For 8 films that contain titanium, the table gives the mean nearest-neighbour distance and work function as calculated with r2SCAN in the unnamed plane-wave code.

```
crystal            crystal structure                     film  mean nearest-neighbour distance (Å)  work function (eV)
Ti3Ta2AlC3(11-20)                  –   9 Å, Al at the surface                                 2.07                 3.8
Zr13Ti2O10(10-11)                  –  12 Å, Ti at the surface                                 2.17                 2.9
Ti3SeS2(10-10)                     –   8 Å, Se at the surface                                 2.43                 4.1
Ti4AlRu5(101)                 P4/mmm                    8.9 Å                                 2.49                 3.6
ZrTi2TaSi4(100)                    –  10 Å, Ta at the surface                                 2.55                 4.1
TiNbIrRu(110)                      –   9 Å, Ir at the surface                                 2.63                 4.3
TiAl2(010)                      Cmmm                   12.2 Å                                 2.72                 4.3
TiAl3(100)                    I4/mmm                    7.8 Å                                 2.74                 4.4
```

No crystal here exceeds TiAl3(100) in mean nearest-neighbour distance, and none falls below Ti3Ta2AlC3(11-20). On the whole, a larger mean nearest-neighbour distance goes with a larger work function. Zr13Ti2O10(10-11) and Ti3Ta2AlC3(11-20) depart from this pattern. The mean nearest-neighbour distance is larger for Zr13Ti2O10(10-11) (2.17 Å) than for Ti3Ta2AlC3(11-20) (2.07 Å), yet the work function of Zr13Ti2O10(10-11), at 2.9 eV, is smaller than the 3.8 eV found for Ti3Ta2AlC3(11-20).